**Volume per atom, density and formation energy computed for a set of crystals that contain arsenic**

This table holds the volume per atom, density and formation energy for 14 crystals that contain arsenic. None of it is measured: the numbers were computed with PBE, using VASP. Keep in mind that the mean atomic mass is fixed by the formula and is not an output of the calculations.

```
crystal,structure,volume per atom (Å³),density (g/cm³),formation energy (eV/atom),mean atomic mass (u)
MnAsO4,Cmcm,12.137,4.4,-1.362,32.3
Ta3AsP2,Imm2,16.462,11.4,-0.801,113.3
Li2AsH2Cl,Pmm2,16.553,2.1,-0.617,21.0
Ta4As3P,C2,17.192,11.8,-0.625,122.4
Ta4AsBr,P4mm,21.092,11.5,-0.196,146.4
Ga2InAs2N,P3m1,21.380,5.4,0.021,69.7
GaInBAs3,P3m1,22.272,5.2,0.069,70.0
Na4PdPtAs4,C2/m,23.267,4.9,-0.437,69.3
AlGa3SbAs3,Cm,25.261,4.8,-0.306,72.8
Al4In3As6P,Cm,25.502,4.3,-0.377,66.6
Al3Sb3As5P,P3m1,28.870,4.1,-0.059,71.0
In8Sb3As2P3,P3m1,30.841,5.1,-0.143,95.4
Al2In3Sb3As2,R3m,31.054,4.9,-0.156,91.4
Pb3As4P2I4,P3m1,40.639,4.7,0.129,114.7
```

No crystal in the table has a volume per atom above that of Pb3As4P2I4 (40.639 Å³) or below that of MnAsO4 (12.137 Å³). The formation energy and the volume per atom mostly rise together here, with a few crystals out of step. An exception to watch for is Ga2InAs2N. Its formation energy of 0.021 eV/atom is above the −0.377 eV/atom of Al4In3As6P, and still its volume per atom (21.380 Å³) is smaller than that of Al4In3As6P (25.502 Å³). For the 4 entries that contain antimony, the mean volume per atom comes to 29.006 Å³. For all other entries it is 21.650 Å³.